Crystals with the wurtzite structure: lattice parameter a, shear modulus and elastic constant C11

The table below lists the calculated lattice parameter a, shear modulus and elastic constant C11 of 6 crystals with the wurtzite structure. All values were obtained with PBE+D4 in CP2K.

| crystal | a (Å) | shear modulus (GPa) | C11 (GPa) |
|---|---|---|---|
| CuCl | 3.758 | 10 | 61 |
| CdSe | 4.337 | 13 | 67 |
| CuI | 4.261 | 15 | 64 |
| InP | 4.168 | 31 | 109 |
| AlP | 3.848 | 47 | 157 |
| BP | 3.163 | 172 | 426 |

At the upper end of the shear modulus column stands BP with 172 GPa. At the lower end stands CuCl with 10 GPa. There is a general tendency for the shear modulus to be higher in crystals whose elastic constant C11 is higher.

Not every pair follows the rule. For CdSe the elastic constant C11 is 67 GPa and for CuI it is 64 GPa, yet the shear modulus of CdSe (13 GPa) is lower than that of CuI (15 GPa). Among the entries, 3 contain phosphorus. Their mean shear modulus is 83 GPa, compared with 13 GPa for the rest.